### Volume per atom and density computed for crystals of space group I-4m2 that contain silicon

For 13 crystals of space group I-4m2 that contain silicon, the volume per atom and density were calculated at the PBEsol level using VASP. The results are collected in the following table.

```
crystal    volume per atom (Å³)  density (g/cm³)
Si2C3                       9.4            3.256
InSi2PO8                    9.7            4.714
Si2GeSnO8                  10.0            5.191
ZrTiSi2O8                  10.3            4.326
Ta2Si3C5                   11.9            7.089
Ta3WSi4C8                  12.1            8.007
NbCoNiSi2                  12.6            7.054
Si3GeC2                    13.1            3.817
Si5Ge3C2                   16.1            3.944
ZrHfNiSi2                  16.5            7.749
SiO2                       21.2            1.572
SiGe5                      22.3            4.863
Si4Sn                      22.6            3.401
```

The density and the volume per atom show no clear relation in this table. The relation used throughout is that density equals mean atomic mass over volume per atom, where u and Å³ are converted to g/cm³ by the factor 1.6605. At one end of the volume per atom range stands Si4Sn with 22.6 Å³. At the other end stands Si2C3 with 9.4 Å³.